### Table of Debye temperature, mean nearest-neighbour distance and estimated Vickers hardness for crystals that contain aluminium

Here we report calculated Debye temperature, mean nearest-neighbour distance and estimated Vickers hardness for 6 crystals that contain aluminium. All values come from SevenNet-l3i5+D3(BJ) calculations run in SevenNet.

| crystal | structure | elastic Debye temperature (K) | mean nearest-neighbour distance (Å) | estimated Vickers hardness (GPa) |
|---|---|---|---|---|
| AlGa2InSb4 | Cm | 185.7 | 2.662 | 2.40 |
| AlGaB2N4 | Amm2 | 983.1 | 1.696 | 23.96 |
| Al2GaInSbAs3 | Cm | 257.6 | 2.513 | 3.70 |
| AlIn2Sb3 | P3m1 | 166.2 | 2.744 | 1.99 |
| Al3InSbAs3 | Cm | 268.3 | 2.512 | 3.72 |
| Al4SbAs3 | Cm | 301.1 | 2.492 | 4.01 |

At the top end of the mean nearest-neighbour distance values sits AlIn2Sb3 with 2.744 Å. At the bottom end is AlGaB2N4 with 1.696 Å. The crystal ranked first by Debye temperature is ranked last by mean nearest-neighbour distance, and so on through the whole table.